Calculated net spin moment per atom, degree of spin polarisation near the Fermi level and density of states near the Fermi level of crystals of space group P-6m2

Using SIESTA with PBE, the net spin moment per atom, degree of spin polarisation near the Fermi level and density of states near the Fermi level were calculated for 13 crystals of space group P-6m2, and the results are collected below. All calculations start from geometries previously relaxed with PBEsol.

```
crystal     net moment per atom (μB)  degree of spin polarisation (%)  DOS within 0.2 eV of the Fermi level (states/eV per atom)
CoNi4Pd5                       0.621                            81.74                                                        1.7
Co3Cu                          1.184                            66.49                                                        1.0
In3Co4Au                       0.871                            65.32                                                        1.1
FeCo2Ni                        1.573                            62.15                                                        1.0
V3Te2Se                        0.981                            39.62                                                        0.9
Y2MnFeO6                       0.829                            38.84                                                        0.3
TaVBe2P2                       0.200                            29.70                                                        0.8
HfTiN2                         0.171                            17.17                                                        0.6
Ti4TaN5                        0.215                            16.55                                                        0.6
Mn4AlGaC2                      0.869                            15.59                                                        0.6
YGaFe3Bi                       1.028                            11.87                                                        0.7
TiTa2CN2                       0.140                             6.78                                                        0.5
Mn2FeCoGe2                     0.982                             3.95                                                        0.7
```

The highest degree of spin polarisation near the Fermi level in the table belongs to CoNi4Pd5 (81.74 %). The lowest belongs to Mn2FeCoGe2 (3.95 %). As a rule, though not without exception, the crystals with a higher degree of spin polarisation near the Fermi level also show a higher density of states near the Fermi level. The tendency does not hold for Y2MnFeO6 and Mn2FeCoGe2. Although Y2MnFeO6 has a higher degree of spin polarisation near the Fermi level (38.84 %, against 3.95 % for Mn2FeCoGe2), its density of states near the Fermi level of 0.3 states/eV per atom is lower than the 0.7 states/eV per atom of Mn2FeCoGe2.